The table summarizes the maximum atomic spin moment and maximum gap near the Fermi level computed for 8 point defects in crystals that contain aluminium, using the TASK method as implemented in VASP. The crystal structures had been relaxed beforehand with r2SCAN.

```
crystal       crystal structure                                      defect  max. spin moment of an atom (μB)  max. gap near the Fermi level (eV)
Sr3AlO4F                 I4/mcm                  La-doped, cell of 36 atoms                              0.46                                 5.9
MgZnAl2Ga2O8               Imm2         Mg-on-Ga antisite, cell of 28 atoms                              0.15                                 5.7
Al2O3                      C2/m                  Pb-doped, cell of 40 atoms                              0.24                                 4.0
NbAlO4                     C2/m                  Hf-doped, cell of 36 atoms                              0.65                                 3.7
AlN                 zinc blende                  Mn-doped, cell of 54 atoms                              3.80                                 2.6
AlBiO3                      R3c                  Ti-doped, cell of 40 atoms                              0.93                                 2.5
MgAl2O4                    Cmcm                  Fe-doped, cell of 42 atoms                              3.69                                 2.2
Al4Ga2Sb5As                P3m1  Al vacancy (site 2 of 4), cell of 35 atoms                              0.11                                 0.5
```

The maximum gaps near the Fermi level range from 0.5 eV for the Al vacancy in Al4Ga2Sb5As to 5.9 eV for La-doped Sr3AlO4F. For the crystals considered here, maximum atomic spin moment and maximum gap near the Fermi level vary largely independently of each other.